# Calculated substitution energy, distance to the site's neighbours and change in volume per atom of point defects in crystals that contain palladium

Here we collect 9 point defects in crystals that contain palladium. For each one the table gives the substitution energy, distance to the site's neighbours and change in volume per atom, calculated with PET-OMat-S using UPET.

| crystal | crystal structure | defect | substitution energy (eV) | mean distance to neighbours (Å) | change in volume (%) |
|---|---|---|---|---|---|
| PdSe2 | Pa-3 | Mn-doped, cell of 24 atoms | −0.34 | 2.408 | −3.45 |
| AuPd | R-3m | Ag-doped, cell of 32 atoms | −0.03 | 2.859 | −0.08 |
| InPd3 | I4/mmm | Ga-doped, cell of 32 atoms | 0.04 | 2.808 | −0.98 |
| Pd2Pt | P-3m1 | Ru-doped, cell of 24 atoms | 0.46 | 2.757 | −0.57 |
| PdIrGe | P4/nmm | Ru-doped, cell of 24 atoms | 0.47 | 2.760 | −0.23 |
| Ti2PdPt9 | P4/mmm | Co-doped, cell of 24 atoms | 0.52 | 2.730 | −1.18 |
| NiPdSi2 | Pmn2_1 | In-doped, cell of 32 atoms | 0.68 | 2.688 | 2.15 |
| LiPd2Sn | Heusler | Au-doped, cell of 32 atoms | 1.05 | 2.804 | 1.13 |
| ThPd | Pnma | Ag-doped, cell of 32 atoms | 1.48 | 3.107 | 0.60 |

- Ag-doped ThPd comes out on top in substitution energy, at 1.48 eV, while Mn-doped PdSe2 sits at the bottom with −0.34 eV.
- If you compare pairs of crystals, the one with the larger change in volume per atom mostly also has the higher substitution energy.
- Not every pair follows this. For Ag-doped AuPd the change in volume per atom is −0.08 % and the substitution energy is −0.03 eV. For Co-doped Ti2PdPt9 they are −1.18 % and 0.52 eV. So the larger change in volume per atom here comes with the lower substitution energy.
- Likewise, In-doped NiPdSi2 and Ag-doped ThPd do not follow the pattern. Although the change in volume per atom of In-doped NiPdSi2 (2.15 %) is larger than that of Ag-doped ThPd (0.60 %), the substitution energy of In-doped NiPdSi2 (0.68 eV) is lower than that of Ag-doped ThPd (1.48 eV).